### Crystals that contain iron: computed net spin moments per atom

For 13 crystals that contain iron, the net spin moments per atom were computed with LDA in GPAW. The table shows them. The crystal structures had been relaxed with PBE before these calculations. The mean atomic mass column comes from the formula, not from the calculations.

```
crystal        structure  net moment per atom (μB)  mean atomic mass (u)
Ga2FeTe4           P-42m                     0.000                 100.8
LaFeO3              P3m1                     1.000                  48.6
ZrFe6Ge6          P6/mmm                     0.638                  66.3
TiFe6Ge6          P6/mmm                     0.640                  63.0
Fe2SeS              C222                     0.000                  55.7
FeSbS4              Cmmm                     0.000                  51.0
MnFeCo2Ni2Pt2       Pmmm                     1.368                  92.0
FeCoNi              I4mm                     1.597                  57.8
HfTaFe4           P6_3mc                     0.779                  97.1
Li4Fe3MoP4          Amm2                     0.193                  34.6
Fe2O3               R-3c                     0.400                  31.9
Ti2GaFeCo2          Cmcm                     0.317                  56.5
ScFe6Sn6          P6/mmm                     0.926                  84.0
```

I see no clear link between the mean atomic mass and the net spin moment per atom here. Of the crystals, 3 contain cobalt. Their mean net spin moment per atom is 1.094 μB, that of the others 0.458 μB.